## Crystals that contain oxygen: effective electron mass and volume per atom

The table below lists the effective electron mass and volume per atom of 12 crystals that contain oxygen, all calculated with PBE in SIESTA.

| crystal | electron mass (mₑ) | volume per atom (Å³) |
|---|---|---|
| TiO2 (P3_121) | 1.2 | 20.1 |
| SrZr2PbO6 (P4mm) | 0.5 | 14.8 |
| HfSnO4 (P-42_1m) | 0.4 | 12.9 |
| NaNO2 (Imm2) | 3.3 | 14.0 |
| YBiH2O4 (Pm) | 0.5 | 12.2 |
| VAg3O4 (C2/c) | 1.3 | 15.0 |
| LaAl2BiO6 (R32) | 0.3 | 11.2 |
| CaHfO3 (cubic perovskite) | 0.5 | 13.9 |
| ScGaP2O8 (P-4) | 0.7 | 16.6 |
| NaLiCO3 (C2/m) | 0.7 | 11.3 |
| Zn2SiO4 (I-42d) | 0.3 | 11.8 |
| RbLiTa2O6 (Fm-3m) | 0.4 | 12.9 |

As a rough rule, crystals with a larger effective electron mass here also tend to have a larger volume per atom, though not in every case. For NaLiCO3 and HfSnO4, the effective electron mass is 0.7 mₑ and 0.4 mₑ, and the volume per atom is 11.3 Å³ and 12.9 Å³. Here the crystal with the larger effective electron mass has the smaller volume per atom, against the tendency. In this set, TiO2 has the largest volume per atom, 20.1 Å³, and LaAl2BiO6 the smallest, 11.2 Å³. These numbers do not show which of the crystals can be made. Some of them have so far only been described on paper.